This table lists the ionisation energy, minimum direct gap and electron affinity of 6 films with (001) faces. All values were calculated with AM05 in SIESTA. All crystal structures were first relaxed with r2SCAN, and the calculations were then done on those structures.

```
crystal	crystal structure	film	ionisation energy (eV)	minimum direct gap (eV)	electron affinity (eV)
RuSe2(001)	Pa-3	9.0 Å	4.8	0.64	4.17
AlGaS3(001)	C2/m	20.3 Å	6.2	1.64	4.72
SrS(001)	rock salt	14.9 Å	4.2	2.54	1.64
TiGeO4(001)	P2_1/c	7.4 Å	6.3	1.77	4.56
SiGeO4(001)	P2_1/c	7.0 Å	6.9	2.91	3.96
SiO2(001)	C2/c	3.4 Å	8.4	4.98	3.52
```

As a rule, the minimum direct gap is smaller where the electron affinity is larger. This is a tendency, not a strict law. AlGaS3(001) and RuSe2(001) are an example where the tendency fails: the electron affinity of AlGaS3(001) is larger (4.72 eV against 4.17 eV), and still its minimum direct gap, 1.64 eV, is larger than the 0.64 eV found for RuSe2(001). AlGaS3(001) has the largest electron affinity in the table, at 4.72 eV. The smallest electron affinity belongs to SrS(001), at 1.64 eV.